## The distance to the site's neighbours and change in volume per atom of point defects in crystals that contain indium from calculation

The table below collects the distance to the site's neighbours and change in volume per atom of 7 point defects in crystals that contain indium, all of which were calculated at the PBE level with Quantum ESPRESSO.

```
crystal   crystal structure                      defect  mean distance to neighbours (Å)  change in volume (%)
InAg3                 P-6m2                    8.33% Au                           3.0141                  -0.4
InAu                 P4/mmm  Li-doped, cell of 32 atoms                           3.0428                  -0.1
In7Au4Sn              P-43m  Hg-doped, cell of 24 atoms                           2.9527                   0.1
InAs            zinc blende                    12.5% Ge                           2.6438                   0.2
Ga3InP4               P-43m                    6.25% Si                           2.4370                   0.5
YIn3N4                Pm-3m                     6.25% C                           2.3855                   0.6
Sc4InN5                R-3m                       20% C                           2.3455                   2.3
```

At one end of the range of changes in volume per atom stands Sc4InN5 with 20% C with 2.3 %, at the other InAg3 with 8.33% Au with -0.4 %. Taken together, the entries show the distance to the site's neighbours falling as the change in volume per atom grows in most cases, so that a larger change in volume per atom mostly goes with a smaller distance to the site's neighbours. One pair that goes against it is Li-doped InAu and InAg3 with 8.33% Au. Although Li-doped InAu has the larger change in volume per atom, -0.1 % compared with -0.4 %, its distance to the site's neighbours of 3.0428 Å is larger than the 3.0141 Å of InAg3 with 8.33% Au.